Distance to the site's neighbours and change in volume per atom of point defects in crystals that contain phosphorus

Calculations with r2SCAN in VASP give the distance to the site's neighbours and change in volume per atom of the 14 point defects in crystals that contain phosphorus listed here.

| crystal | crystal structure | defect | mean distance to neighbours (Å) | change in volume (%) |
|---|---|---|---|---|
| In2PTe | R-3m | Cl-doped, cell of 28 atoms | 3.059 | 2.428 |
| Ca2Sc2P2C | P-6m2 | 25% Ge | 3.002 | 1.607 |
| MgCuP | Pnma | 25% Se | 2.820 | 6.668 |
| InP | rock salt | Sn-doped, cell of 32 atoms | 2.719 | 0.101 |
| Ta4As3P | C2 | Sb-doped, cell of 32 atoms | 2.711 | 1.368 |
| AlIn4As3P2 | R3m | Hg-doped, cell of 30 atoms | 2.609 | -0.197 |
| Nb2AsP | Cm | Ti-doped, cell of 24 atoms | 2.567 | -0.159 |
| Al5SbAs2P2 | R3m | Ge-doped, cell of 30 atoms | 2.514 | 0.555 |
| NbP | I4_1md | W-doped, cell of 36 atoms | 2.506 | -0.565 |
| AlIn3Sb2P2 | Cm | Si-doped, cell of 32 atoms | 2.454 | -0.112 |
| Au2P3 | C2/m | 16.7% As | 2.373 | 2.418 |
| TiCrP | P-62m | 11.1% As | 2.370 | 1.315 |
| AlPS4 | I-4 | 12.5% Ge | 2.209 | 0.408 |
| B6P5N | Cm | Hg-doped, cell of 48 atoms | 2.198 | 3.677 |

No consistent pattern links the change in volume per atom to the distance to the site's neighbours in these data. The distance to the site's neighbours ranges from 2.198 Å for Hg-doped B6P5N to 3.059 Å for Cl-doped In2PTe.